Maximum shift of a host atom and maximum gap near the Fermi level in point defects in crystals that contain magnesium

The table below lists the maximum shift of a host atom and maximum gap near the Fermi level of 15 point defects in crystals that contain magnesium, all calculated with PBEsol in VASP 6.6.1.

| crystal | crystal structure | defect | max. shift of a host atom (Å) | max. gap near the Fermi level (eV) |
|---|---|---|---|---|
| MgS | P6_3mc | H interstitial, cell of 33 atoms | 0.043 | 1.394 |
| MgCdSe2 | I-42d | Mg-on-Cd antisite, cell of 32 atoms | 0.060 | 1.580 |
| MgSc2Se4 | spinel | Mg vacancy, cell of 27 atoms | 0.074 | 1.161 |
| MgGa2GeN4 | Pmm2 | Ga-on-Mg antisite, cell of 32 atoms | 0.105 | 1.054 |
| KNaMg2As2 | P4mm | Na-on-Mg antisite, cell of 24 atoms | 0.141 | 0.907 |
| MgAlGaO4 | Imma | Al-on-Mg antisite, cell of 28 atoms | 0.141 | 3.656 |
| Mg4Zn3O7 | Cm | Zn vacancy (site 3 of 3), cell of 27 atoms | 0.169 | 2.863 |
| MgZn2Cd2S5 | R3m | Cd-on-Zn antisite (site 1 of 2), cell of 30 atoms | 0.174 | 1.537 |
| MgZnAl4O8 | F-43m | O vacancy (next to 3 Al and 1 Mg), cell of 27 atoms | 0.189 | 2.366 |
| Mg2SiSnN4 | I-4 | Sn vacancy, cell of 31 atoms | 0.251 | 0.912 |
| MgZn3O4 | Pm-3m | Li interstitial, cell of 33 atoms | 0.326 | 1.102 |
| MgZnO2 | R-3m | Li interstitial, cell of 29 atoms | 0.335 | 2.525 |
| Mg2ZnO3 | C2/m | O vacancy (site 2 of 4), cell of 23 atoms | 0.452 | 1.743 |
| MgZn5Se3S3 | P3m1 | Se vacancy (site 3 of 3), cell of 35 atoms | 0.649 | 1.624 |
| MgHgTe2 | R3m | Hg-on-Te antisite (next to 1 Hg and 3 Mg), cell of 28 atoms | 1.750 | 0.436 |

- The maximum gap near the Fermi level ranges from 0.436 eV for the Hg-on-Te antisite in MgHgTe2 up to 3.656 eV for the Al-on-Mg antisite in MgAlGaO4.
- Knowing the maximum shift of a host atom of a crystal here tells us little about its maximum gap near the Fermi level.
- If we separate the 6 crystals that contain oxygen from the rest, the mean maximum gap near the Fermi level comes to 2.376 eV for that group and 1.178 eV for the others.